On the mean nearest-neighbour distance, formation energy and density of crystals of space group C2/m

PBE+D3(BJ) calculations in GPAW 26.7.0 give the mean nearest-neighbour distance, formation energy and density shown below for 11 crystals of space group C2/m.

```
crystal	mean nearest-neighbour distance (Å)	formation energy (eV/atom)	density (g/cm³)
NbTe2	2.733	-0.476	7.8
ZrSeS	2.585	-1.522	4.9
NbSbCl8	2.413	-1.018	3.1
Bi2TeSe2	2.938	-0.344	7.8
TiSnSe4	2.598	-0.680	5.8
CaMg2I6	2.939	-1.575	4.4
NbBiI8	2.846	-0.725	5.6
Zr2Hf3S10	2.544	-1.698	5.3
AlCl3	2.331	-1.661	2.5
As4TeSeO4	2.042	-0.525	5.8
ZrSnSe4	2.697	-0.801	5.8
```

The 3 crystals that contain tellurium have a mean density of 7.1 g/cm³, the others one of 4.7 g/cm³. Where the density is higher, the formation energy is usually higher too. Compared with NbSbCl8, Zr2Hf3S10 has a higher density (5.3 g/cm³, 3.1 g/cm³) and still a lower formation energy (-1.698 eV/atom, -1.018 eV/atom).